**Crystals of space group R-3: formation energy and density of states near the Fermi level**

The formation energy and density of states near the Fermi level listed here for 10 crystals of space group R-3 are calculated values. We obtained them with r2SCAN in VASP 6.6.1.

| crystal | formation energy (eV/atom) | DOS within 0.2 eV of the Fermi level (states/eV per atom) |
|---|---|---|
| Ta6Nb | 0.004 | 1.3 |
| V6Mo | -0.043 | 1.4 |
| Pd2Te3 | -0.338 | 0.6 |
| CoNiS3 | -0.424 | 0.7 |
| Li2MoGeSe6 | -0.439 | 0.4 |
| Zr3CN | -1.193 | 0.7 |
| CoNiO3 | -1.229 | 0.4 |
| CuSnO3 | -1.277 | 0.6 |
| AlRuBi2O6 | -1.673 | 0.4 |
| VNiO3 | -2.056 | 0.5 |

As a rule, the density of states near the Fermi level is higher where the formation energy is higher. This is a tendency, not a strict law. Li2MoGeSe6 and CuSnO3 go against this tendency. Li2MoGeSe6 has the higher formation energy of the two (-0.439 eV/atom against -1.277 eV/atom), yet its density of states near the Fermi level (0.4 states/eV per atom) is lower than that of CuSnO3 (0.6 states/eV per atom). If you separate the 4 crystals that contain oxygen from the others, their mean density of states near the Fermi level is 0.5 states/eV per atom, against 0.8 states/eV per atom for the remainder.